## Maximum shift of a host atom and outward shift of the neighbours of hafnium vacancies

For 11 hafnium vacancies, PBE calculations in VASP 6.6.1 yield the maximum shift of a host atom and outward shift of the neighbours shown in the table.

```
crystal        crystal structure                                             defect  max. shift of a host atom (Å)  mean outward shift of neighbours (Å)
Hf6Ta2TeSe14S                  –  Hf vacancy (site 3 of 4), sheet, cell of 23 atoms                           0.37                                 -0.04
HfZn2                cubic Laves                       Hf vacancy, cell of 23 atoms                           0.19                                 -0.02
Hf5Si3                  P6_3/mcm        Hf vacancy (15-fold site), cell of 31 atoms                           0.09                                  0.00
Hf3TiN4                    Pm-3m                       Hf vacancy, cell of 31 atoms                           0.10                                  0.04
SrHfO3          cubic perovskite                       Hf vacancy, cell of 39 atoms                           0.26                                  0.06
Zr2HfTiN4                 P4/mmm                       Hf vacancy, cell of 31 atoms                           0.10                                  0.06
Zr2HfTiN2                   Amm2                       Hf vacancy, cell of 23 atoms                           0.16                                  0.08
ZrHf3C4                     R-3m         Hf vacancy (site 1 of 2), cell of 31 atoms                           0.09                                  0.09
Hf2SnC                  P6_3/mmc                       Hf vacancy, cell of 31 atoms                           0.10                                  0.10
HfC                       P6_3mc         Hf vacancy (site 1 of 2), cell of 31 atoms                           0.24                                  0.16
MgHf2ZnO6                     R3         Hf vacancy (site 1 of 2), cell of 39 atoms                           0.39                                  0.24
```

The Hf vacancy in MgHf2ZnO6 has the largest outward shift of the neighbours in the table, at 0.24 Å, and the Hf vacancy in Hf6Ta2TeSe14S the smallest, at -0.04 Å. These results do not tie the outward shift of the neighbours to the maximum shift of a host atom in any consistent way.